Using PBEsol in VASP, we calculate the formation energy and volume per atom for each of 14 crystals that contain chromium. The table shows the values.

| crystal | formation energy (eV/atom) | volume per atom (Å³) |
|---|---|---|
| Cr3Ge (P6_3/mmc) | 0.0149 | 11.8 |
| TiCrB3 (Cmcm) | −0.6175 | 8.6 |
| TaCrS4 (Cmmm) | −0.7546 | 18.4 |
| TiCrN2 (P-6) | −1.0134 | 9.2 |
| CrGaP (P-62m) | −0.0859 | 12.8 |
| CrMoN2 (Pmm2) | −0.6070 | 8.9 |
| LaCrAsO (P4/nmm) | −1.7995 | 17.8 |
| HfCrN2 (P-6m2) | −0.9872 | 9.8 |
| VCr5C4 (P-3m1) | −0.0709 | 9.5 |
| K2CrAgBr6 (Fm-3m) | −1.1631 | 28.6 |
| VCrO4 (Cmmm) | −2.2476 | 9.5 |
| CrNiSb (half-Heusler) | 0.0007 | 16.3 |
| ZrHfCr4N6 (P3m1) | −0.9722 | 9.5 |
| K3Cr2CuO8 (P-3m1) | −1.8527 | 14.3 |

VCrO4 gives the lowest formation energy we find in this table, −2.2476 eV/atom, while Cr3Ge gives the highest formation energy, 0.0149 eV/atom. Sorting by formation energy leaves the volume per atom without a clear pattern. Averaged over the 3 crystals that contain oxygen, the formation energy is −1.9666 eV/atom, against −0.5687 eV/atom for the remaining crystals.